Using VASP with HSE06+BSE, we calculated the refractive indices at 589 nm with excitons of 8 crystals that contain silicon. Here are the numbers. Before these calculations, all structures were relaxed with HSE06. Unlike the other columns, the mean atomic mass is simply worked out from the formula.

| crystal | refractive index at 589 nm, with excitons | mean atomic mass (u) |
|---|---|---|
| Hf2SiGeO8 (P2/c) | 2.039 | 49 |
| HfSiO4 (I4_1/amd) | 1.986 | 45 |
| SrSiO3 (cubic perovskite) | 1.980 | 33 |
| ZnSiO3 (R3c) | 1.885 | 28 |
| Si2N2O (Cmc2_1) | 1.860 | 20 |
| CaSi2O5 (C2/c) | 1.762 | 22 |
| SnSiO4 (P321) | 1.678 | 35 |
| SiO2 (P6_222) | 1.548 | 20 |

The mean atomic mass and the refractive index at 589 nm with excitons mostly move together here. A crystal with a higher mean atomic mass usually also has a higher refractive index at 589 nm with excitons. The trend does not hold for SnSiO4 and ZnSiO3. The mean atomic mass is 35 u for SnSiO4 and 28 u for ZnSiO3, while the refractive index at 589 nm with excitons is 1.678 for SnSiO4, which is lower than the 1.885 of ZnSiO3. The refractive index at 589 nm with excitons is highest for Hf2SiGeO8 (2.039) and lowest for SiO2 (1.548).